### Results for crystals that contain nitrogen: minimum direct gaps

For 12 crystals that contain nitrogen, the minimum direct gaps were calculated with VASP at the AM05 level. The results are given in the table. Prior to these calculations, the structures were relaxed with PBE. The mean atomic mass was determined from the formula of each crystal, not from the calculations.

\begin{tabular}{lrr}
\hline
crystal & mean atomic mass (u) & minimum direct gap (eV) \\
\hline
AlB5N6 (P31m) & 14 & 4.964 \\
AlB2N3 (Cm) & 15 & 3.215 \\
Si3N4 (P6\_3/m) & 20 & 4.359 \\
AlN (wurtzite) & 20 & 4.039 \\
AlN (rock salt) & 20 & 5.339 \\
Si5GeN8 (Pm) & 23 & 4.061 \\
Y2Si3N4O3 (P-42\_1m) & 31 & 3.426 \\
Ge2SiN4 (Cc) & 33 & 2.377 \\
ScGaN2 (R-3m) & 36 & 2.663 \\
AlGa5N6 (P31m) & 38 & 2.122 \\
ScAl2In3N6 (P31m) & 44 & 1.265 \\
AlIn5N6 (P31m) & 57 & 0.210 \\
\hline
\end{tabular}

- The mean atomic mass and the minimum direct gap are found to change in opposite directions in most cases.
- Not every pair fits. For Si5GeN8 the mean atomic mass is 23 u and the minimum direct gap is 4.061 eV. For AlB2N3 they are 15 u and 3.215 eV. The minimum direct gap of Si5GeN8 is larger, although its mean atomic mass is higher.
- The extremes of the minimum direct gap are given by AlN (rock salt) with 5.339 eV at the upper end and by AlIn5N6 with 0.210 eV at the lower end.